**Table of maximum atomic spin moment and maximum gap near the Fermi level: point defects in crystals that contain yttrium**

This entry records maximum atomic spin moment and maximum gap near the Fermi level for 6 point defects in crystals that contain yttrium. None of the values are measured: each comes from a PBE0 calculation in VASP. Before these calculations, all structures were relaxed with r2SCAN.

```json
[
  {"crystal": "Y4MgZnS8", "crystal structure": "F-43m", "defect": "12.5% P", "max. spin moment of an atom (μB)": 0.34, "max. gap near the Fermi level (eV)": 0.73},
  {"crystal": "Y3C2I", "crystal structure": "P-3m1", "defect": "Y vacancy (6-fold site), cell of 23 atoms", "max. spin moment of an atom (μB)": 0.13, "max. gap near the Fermi level (eV)": 0.90},
  {"crystal": "LuYTa2O8", "crystal structure": "C2", "defect": "W-doped, cell of 24 atoms", "max. spin moment of an atom (μB)": 0.76, "max. gap near the Fermi level (eV)": 2.90},
  {"crystal": "LaYO3", "crystal structure": "P2/m", "defect": "La vacancy, cell of 29 atoms", "max. spin moment of an atom (μB)": 0.43, "max. gap near the Fermi level (eV)": 3.27},
  {"crystal": "YNbO4", "crystal structure": "P2/c", "defect": "Zr-doped, cell of 24 atoms", "max. spin moment of an atom (μB)": 0.82, "max. gap near the Fermi level (eV)": 3.30},
  {"crystal": "La5YO9", "crystal structure": "Cm", "defect": "La vacancy (site 1 of 5), cell of 44 atoms", "max. spin moment of an atom (μB)": 0.70, "max. gap near the Fermi level (eV)": 3.88}
]
```

Maximum gap near the Fermi level runs from 0.73 eV for Y4MgZnS8 with 12.5% P up to 3.88 eV for the La vacancy in La5YO9. Maximum atomic spin moment and maximum gap near the Fermi level broadly go together here: a larger maximum atomic spin moment usually comes with a larger maximum gap near the Fermi level. It does not hold for Y4MgZnS8 with 12.5% P against the Y vacancy in Y3C2I: maximum atomic spin moment 0.34 μB against 0.13 μB, but maximum gap near the Fermi level 0.73 eV against 0.90 eV, so the maximum gap near the Fermi level of Y4MgZnS8 with 12.5% P is smaller.